**Calculated gap between filled and empty levels, maximum shift of a host atom, maximum atomic spin moment and outward shift of the neighbours, point defects in crystals that contain zinc**

Below: gap between filled and empty levels, maximum shift of a host atom, maximum atomic spin moment and outward shift of the neighbours for 7 point defects in crystals that contain zinc, as calculated with PBEsol in VASP 6.6.1.

| crystal | crystal structure | defect | gap between filled and empty levels (eV) | max. shift of a host atom (Å) | max. spin moment of an atom (μB) | mean outward shift of neighbours (Å) |
|---|---|---|---|---|---|---|
| ZnH8Br2N4 | C2/m | N-on-Br antisite, cell of 30 atoms | 1.0 | 1.10 | 1.18 | 0.3 |
| Zn2GeSnO6 | R3 | Ge vacancy, cell of 39 atoms | 0.0 | 0.39 | 0.30 | 0.2 |
| MgZn2O3 | Cm | Zn vacancy (site 1 of 4), cell of 35 atoms | 0.0 | 0.37 | 0.25 | 0.2 |
| Mg2Zn3O5 | Cm | Zn vacancy (site 2 of 3), cell of 29 atoms | 0.0 | 0.23 | 0.26 | 0.2 |
| Mg2ZnCdO4 | P3m1 | Zn vacancy, cell of 31 atoms | 0.0 | 0.22 | 0.33 | 0.2 |
| MgZnCdO3 | Cm | Cd vacancy (site 1 of 2), cell of 35 atoms | 0.0 | 0.13 | 0.26 | 0.1 |
| ZnSnO3 | R32 | Zn-on-Sn antisite, cell of 40 atoms | 0.0 | 0.12 | 0.19 | 0.0 |

The N-on-Br antisite in ZnH8Br2N4 came out with the largest maximum shift of a host atom (1.10 Å), while the Zn-on-Sn antisite in ZnSnO3 had the smallest maximum shift of a host atom (0.12 Å). The table showed a tendency for the maximum shift of a host atom to be larger in crystals whose outward shift of the neighbours was larger. For the 4 crystals that contain magnesium, the mean maximum shift of a host atom came to 0.24 Å. For the remaining crystals it came to 0.54 Å.